The following table contains calculated net spin moment per atom, degree of spin polarisation near the Fermi level and density of states near the Fermi level for 10 crystals that contain nickel. The calculations were done with LDA in SIESTA. All calculations used structures that had previously been relaxed with PBEsol.

| crystal | net moment per atom (μB) | degree of spin polarisation (%) | DOS within 0.2 eV of the Fermi level (states/eV per atom) |
|---|---|---|---|
| FeNi3 (Cu3Au type) | 1.16 | 58 | 0.8 |
| MnFeNi3Pd3 (P2/m) | 1.17 | 43 | 0.7 |
| MnFeNi6 (Fm-3m) | 1.19 | 23 | 0.9 |
| Fe3NiPt3Ir (P2/m) | 1.28 | 25 | 0.8 |
| Co6NiPd (Pmm2) | 1.32 | 67 | 1.0 |
| FeNi (Pmmn) | 1.54 | 43 | 0.9 |
| Fe3CoNiPd (Amm2) | 1.71 | 46 | 0.9 |
| Fe3Ni (R-3m) | 1.99 | 38 | 1.1 |
| Fe6NiPt (P4/mmm) | 2.11 | 53 | 1.0 |
| Mn5Co3NiPt (P4mm) | 2.12 | 48 | 0.9 |

The net spin moment per atom and the density of states near the Fermi level mostly rise together in this table: a larger net spin moment per atom usually goes with a higher density of states near the Fermi level. The tendency does not hold for Mn5Co3NiPt and Co6NiPd. The net spin moment per atom of Mn5Co3NiPt is larger (2.12 μB, against 1.32 μB for Co6NiPd). Its density of states near the Fermi level is lower (0.9 states/eV per atom, against 1.0 states/eV per atom). The net spin moment per atom of MnFeNi3Pd3 (1.17 μB) is close to that of MnFeNi6 (1.19 μB), whereas the density of states near the Fermi level is 0.7 states/eV per atom for MnFeNi3Pd3 and 0.9 states/eV per atom for MnFeNi6.